Values of volume per atom and band gap were calculated for 11 crystals that contain sulfur using rSCAN in VASP 6.6.1 and are tabulated here.

| crystal | volume per atom (Å³) | band gap (eV) |
|---|---|---|
| IrS2 (rutile) | 17.621 | 0.00 |
| PtS (P4_2/mmc) | 18.655 | 0.71 |
| LiGaS2 (I-42d) | 19.879 | 3.61 |
| CdS2 (Pa-3) | 21.290 | 1.58 |
| Ga2TeS (P4/mmm) | 21.856 | 0.00 |
| Mg3SeS2 (P3m1) | 23.659 | 3.38 |
| GeBiSbS4 (I-4m2) | 23.705 | 0.00 |
| Zn2TeS (P-4m2) | 23.816 | 1.39 |
| Sn2SeS (P4/mmm) | 25.823 | 0.00 |
| KLaS2 (R-3m) | 29.037 | 3.00 |
| Sn3Te2S (I4/mmm) | 29.846 | 0.00 |

The volume per atom and the band gap show no clear relation in this table. Of the crystals in the table, Sn3Te2S has the largest volume per atom, at 29.846 Å³, and IrS2 has the smallest volume per atom, at 17.621 Å³.